**Calculated elastic constant C33 and shear modulus of crystals of space group R-3**

For 11 crystals of space group R-3, the elastic constant C33 and shear modulus were calculated with MACE-MPA-0, using MACE, and the results are collected in the following table.

```
crystal	C33 (GPa)	shear modulus (GPa)
ZnGeSe3	19	9.08
ZnSnCl6	58	12.72
CaPbC2O6	59	23.54
SnPbBi2O6	106	30.33
VPbB2O6	89	39.45
MnNiF6	105	42.24
La2AlRuO6	234	53.61
ZrZnB2O6	162	61.04
La2ZnSiO6	310	70.55
La4ZrHf2O12	162	70.95
Mg6TeSeO12	214	70.98
```

On the whole, a higher shear modulus is accompanied by a higher elastic constant C33, though some exceptions occur. If La4ZrHf2O12 is compared with La2AlRuO6, the tendency is seen to be reversed. The shear modulus of La4ZrHf2O12 (70.95 GPa) is higher than that of La2AlRuO6 (53.61 GPa), whereas its elastic constant C33 (162 GPa) is lower than that of La2AlRuO6 (234 GPa). A further exception is given by Mg6TeSeO12 and La2ZnSiO6: Mg6TeSeO12 has the higher shear modulus (70.98 GPa against 70.55 GPa), yet its elastic constant C33 of 214 GPa is lower than the 310 GPa found for La2ZnSiO6. A mean shear modulus of 52.56 GPa is obtained for the 8 crystals that contain oxygen, and one of 21.35 GPa for the rest. The highest shear modulus in the table is found for Mg6TeSeO12, at 70.98 GPa, and the lowest shear modulus for ZnGeSe3, at 9.08 GPa.

Calculations of this kind do not show whether all of these crystals can be made, and some of them exist only on paper.